Results for crystals of space group Cmcm: mean nearest-neighbour distance, shear modulus and Poisson's ratio

The table below lists the mean nearest-neighbour distance, shear modulus and Poisson's ratio of 11 crystals of space group Cmcm, calculated with MACE-MPA-0+D3(BJ) in MACE.

| crystal | mean nearest-neighbour distance (Å) | shear modulus (GPa) | Poisson's ratio |
|---|---|---|---|
| SiPbO3 | 1.955 | 72.47 | 0.253 |
| BaSrHf2O6 | 2.214 | 91.88 | 0.260 |
| Ge3N2O3 | 1.911 | 85.13 | 0.266 |
| SnPbO3 | 2.176 | 46.39 | 0.273 |
| PbGeO3 | 2.059 | 60.32 | 0.274 |
| BaSrZr2O6 | 2.237 | 78.96 | 0.277 |
| CaAgPO4 | 1.777 | 39.33 | 0.321 |
| CuAgSe | 2.448 | 16.40 | 0.333 |
| CsAgO | 2.371 | 7.00 | 0.367 |
| CdAgPO4 | 1.768 | 30.17 | 0.369 |
| CuAgS | 2.314 | 9.93 | 0.383 |

The shear modulus ranges from 7.00 GPa for CsAgO to 91.88 GPa for BaSrHf2O6. In most cases, the crystals whose shear modulus is higher are those whose Poisson's ratio is lower. Not every pair fits. Take Ge3N2O3 (shear modulus 85.13 GPa, Poisson's ratio 0.266) and SiPbO3 (shear modulus 72.47 GPa, Poisson's ratio 0.253): Ge3N2O3 has the higher shear modulus, yet its Poisson's ratio is higher. If you split the table into the 5 crystals that contain silver and the rest, the mean shear modulus is 20.57 GPa for the first group and 72.52 GPa for the second.